Table of volume per atom, Poisson's ratio and Debye temperature for crystals of space group Imma

The table covers 16 crystals of space group Imma. For each one it lists the volume per atom, Poisson's ratio and Debye temperature, as calculated in MACE with MACE-MPA-0.

<table>
<tr><th>crystal</th><th>volume per atom (Å³)</th><th>Poisson's ratio</th><th>elastic Debye temperature (K)</th></tr>
<tr><td>ThBi</td><td>30.25</td><td>0.3959</td><td>121</td></tr>
<tr><td>Ca3GeS</td><td>28.76</td><td>0.3206</td><td>244</td></tr>
<tr><td>Sr3SiO</td><td>25.58</td><td>0.2383</td><td>317</td></tr>
<tr><td>CsAlSO</td><td>24.37</td><td>0.2550</td><td>309</td></tr>
<tr><td>ZrSnS4</td><td>24.26</td><td>0.2591</td><td>278</td></tr>
<tr><td>Sr2ZrHfP4</td><td>22.99</td><td>0.2444</td><td>357</td></tr>
<tr><td>TiCrAgS4</td><td>19.64</td><td>0.3601</td><td>314</td></tr>
<tr><td>MgZnSiS4</td><td>18.99</td><td>0.3428</td><td>374</td></tr>
<tr><td>YCoCu</td><td>15.87</td><td>0.3511</td><td>284</td></tr>
<tr><td>La2ZrHfO7</td><td>14.49</td><td>0.2840</td><td>477</td></tr>
<tr><td>Y2NbBiO7</td><td>14.31</td><td>0.2910</td><td>466</td></tr>
<tr><td>AlCuW</td><td>13.57</td><td>0.3101</td><td>405</td></tr>
<tr><td>YScIn2N4</td><td>13.05</td><td>0.2413</td><td>542</td></tr>
<tr><td>ZnCdSb2O7</td><td>12.45</td><td>0.2666</td><td>507</td></tr>
<tr><td>MgTiPtO4</td><td>12.12</td><td>0.3748</td><td>301</td></tr>
<tr><td>MgSi2O4</td><td>10.93</td><td>0.3167</td><td>543</td></tr>
</table>

In most cases, going to a crystal with a larger volume per atom brings a lower Debye temperature. MgZnSiS4 and MgTiPtO4 run against this: MgZnSiS4 has the larger volume per atom (18.99 Å³ against 12.12 Å³), yet its Debye temperature is higher (374 K against 301 K). Another pair that goes against the trend is Sr3SiO and YCoCu. The volume per atom of Sr3SiO is larger, 25.58 Å³ versus 15.87 Å³, but its Debye temperature of 317 K is higher than the 284 K of YCoCu. It helps to group the crystals. Those that contain sulfur, 5 in all, have a mean volume per atom of 23.20 Å³, while the others come to 16.87 Å³.

A word of caution: whether all of these crystals can be made is not something these calculations reveal. Some exist only on paper.